For 7 crystals of space group P-43m, the band gap and volume per atom were calculated with LDA, using CP2K 2026.2. The values are collected below. The mean atomic mass is read off the formula, so it does not depend on the calculations.

| crystal | band gap (eV) | mean atomic mass (u) | volume per atom (Å³) |
|---|---|---|---|
| SiGe7 | 0.4 | 67.1 | 21.51 |
| In4Sb3P | 0.0 | 106.9 | 31.35 |
| Zn4SO3 | 0.4 | 42.7 | 13.05 |
| B4Sb3P | 0.8 | 54.9 | 15.74 |
| In4AsP3 | 0.3 | 78.4 | 25.55 |
| Al4Sb3P | 0.8 | 63.0 | 26.05 |
| Ga4Sb3P | 0.0 | 84.4 | 25.59 |

In most cases a crystal whose volume per atom is larger than another's also has a mean atomic mass that is higher. This does not hold for Al4Sb3P against In4AsP3. With 26.05 Å³ its volume per atom is larger than the 25.55 Å³ of In4AsP3, but its mean atomic mass is lower: 63.0 u compared with 78.4 u. The series B4Sb3P 15.74 Å³, Al4Sb3P 26.05 Å³, Ga4Sb3P 25.59 Å³, In4Sb3P 31.35 Å³ differs in one element only, taken from successive rows of one group. The volume per atom shows no steady trend. Of the crystals in the table, In4Sb3P has the largest volume per atom, 31.35 Å³, and Zn4SO3 the smallest, 13.05 Å³.